Mean nearest-neighbour distance and lattice parameter c for a set of crystals of the WC type

The table below lists the mean nearest-neighbour distance and lattice parameter c of 16 crystals of the WC type, all calculated with MACE-MPA-0 in MACE 0.3.16.

<table>
<tr><th>crystal</th><th>mean nearest-neighbour distance (Å)</th><th>c (Å)</th></tr>
<tr><td>LuY</td><td>3.469</td><td>5.59</td></tr>
<tr><td>ZrHf</td><td>3.160</td><td>5.11</td></tr>
<tr><td>LuTe</td><td>3.057</td><td>4.02</td></tr>
<tr><td>TiAl</td><td>2.840</td><td>4.61</td></tr>
<tr><td>AuPt</td><td>2.822</td><td>4.88</td></tr>
<tr><td>AgPt</td><td>2.800</td><td>4.85</td></tr>
<tr><td>InPd</td><td>2.788</td><td>4.11</td></tr>
<tr><td>InCu</td><td>2.760</td><td>4.05</td></tr>
<tr><td>CuPt</td><td>2.684</td><td>4.35</td></tr>
<tr><td>MoGe</td><td>2.590</td><td>3.75</td></tr>
<tr><td>TaS</td><td>2.517</td><td>3.32</td></tr>
<tr><td>NbS</td><td>2.517</td><td>3.30</td></tr>
<tr><td>AlNi</td><td>2.477</td><td>3.80</td></tr>
<tr><td>AlCo</td><td>2.459</td><td>3.78</td></tr>
<tr><td>ScN</td><td>2.302</td><td>2.85</td></tr>
<tr><td>GeC</td><td>2.276</td><td>2.81</td></tr>
</table>

As for the mean nearest-neighbour distance, the two ends of the range are marked by LuY with 3.469 Å and by GeC with 2.276 Å. On the whole, the mean nearest-neighbour distance rises along with the lattice parameter c: where the lattice parameter c is larger, the mean nearest-neighbour distance is usually larger too. You can see an exception in AgPt and LuTe: AgPt has the larger lattice parameter c of the two, 4.85 Å compared with 4.02 Å, and still its mean nearest-neighbour distance (2.800 Å) is smaller than that of LuTe (3.057 Å). Another counterexample is found in AlCo and NbS, since AlCo has the larger lattice parameter c of the two (3.78 Å, compared with 3.30 Å for NbS) and yet its mean nearest-neighbour distance, 2.459 Å, is smaller than the 2.517 Å of NbS.